Below are transverse speeds of sound of 13 crystals that contain tantalum. They come from MACE-MPA-0 calculations run in MACE. Unlike the other columns, the mean atomic mass follows from the formula and was not calculated.

| crystal | structure | mean atomic mass (u) | transverse speed of sound (km/s) |
|---|---|---|---|
| TiTaVSi6 | P2 | 49.8 | 4.80 |
| Ti3Ta3Al2C4 | P3m1 | 65.7 | 3.88 |
| TaNbCr2O8 | Imm2 | 42.2 | 3.73 |
| K2TaBiO6 | Fm-3m | 56.4 | 3.63 |
| Ba2ScTaO6 | Amm2 | 59.7 | 3.38 |
| Sr2TaInO6 | P4/mmm | 56.7 | 3.34 |
| YTaO4 | Pbcn | 55.6 | 3.34 |
| TaSi | rock salt | 104.5 | 3.11 |
| TiTaNb5N7 | Cm | 56.5 | 3.02 |
| Ba2TaAsO6 | Fm-3m | 62.7 | 2.93 |
| TaNbP2 | C2/m | 84.0 | 2.73 |
| TaO | Pm-3m | 98.5 | 2.71 |
| TaCo2Mo | Cmmm | 98.7 | 2.54 |

TiTaVSi6 has the highest transverse speed of sound in the table, at 4.80 km/s. TaCo2Mo has the lowest, at 2.54 km/s. Sorting by the mean atomic mass roughly sorts the crystals by the transverse speed of sound in reverse. Ti3Ta3Al2C4 and YTaO4 go against the tendency. The mean atomic mass is higher for Ti3Ta3Al2C4, at 65.7 u against 55.6 u. Its transverse speed of sound is still higher, at 3.88 km/s against 3.34 km/s. The mean transverse speed of sound is 3.90 km/s among the 3 crystals that contain titanium. It is 3.14 km/s among the others. Some of these crystals exist only on paper. Calculations like these cannot show which of them can be made.